## Band gaps of crystals that contain gallium

We calculated the band gaps of 16 crystals that contain gallium with BLYP, using Quantum ESPRESSO, and collected the results in the table. The structures themselves were relaxed with r2SCAN, not with the method used for the values. Unlike the other columns, the mean atomic mass comes from the chemical formula, not from the calculations.

<table>
<tr><th>crystal</th><th>mean atomic mass (u)</th><th>band gap (eV)</th></tr>
<tr><td>GaIn2Sb2As (I-4m2)</td><td>102.97</td><td>0.00</td></tr>
<tr><td>Li2AlGaO4 (Pc)</td><td>21.82</td><td>4.42</td></tr>
<tr><td>GaAlN2 (P-4m2)</td><td>31.18</td><td>2.99</td></tr>
<tr><td>AlGa2As3 (P3m1)</td><td>65.20</td><td>0.66</td></tr>
<tr><td>GaAlN2 (P3m1)</td><td>31.18</td><td>3.02</td></tr>
<tr><td>Ga4Sb2PN (R3m)</td><td>70.92</td><td>0.00</td></tr>
<tr><td>AlGa2P3 (P3m1)</td><td>43.23</td><td>1.79</td></tr>
<tr><td>AlGaIn4As6 (P3m1)</td><td>83.79</td><td>0.00</td></tr>
<tr><td>AlGaIn4P6 (P3m1)</td><td>61.82</td><td>0.62</td></tr>
<tr><td>Ga5GePb2 (P3m1)</td><td>104.46</td><td>0.00</td></tr>
<tr><td>GaTlTe2 (I4/mcm)</td><td>132.33</td><td>0.58</td></tr>
<tr><td>Ga5GeSn2 (P3m1)</td><td>82.33</td><td>0.00</td></tr>
<tr><td>Sc3GaO6 (R3)</td><td>30.06</td><td>4.33</td></tr>
<tr><td>GaCd2AgO4 (Ama2)</td><td>58.30</td><td>0.00</td></tr>
<tr><td>GaAlN2 (I-42d)</td><td>31.18</td><td>3.06</td></tr>
<tr><td>GaCd2AgO4 (I-42m)</td><td>58.30</td><td>0.00</td></tr>
</table>

Mean band gap: 2.07 eV for the 8 crystals that contain aluminium, 0.61 eV for all others. There is a clear tendency in the table. Crystals whose band gap is larger usually have a mean atomic mass that is lower. Not every pair follows this. For GaTlTe2 and Ga4Sb2PN the band gap is 0.58 eV and 0.00 eV, and the mean atomic mass is 132.33 u and 70.92 u, so GaTlTe2 has the larger band gap but the higher mean atomic mass.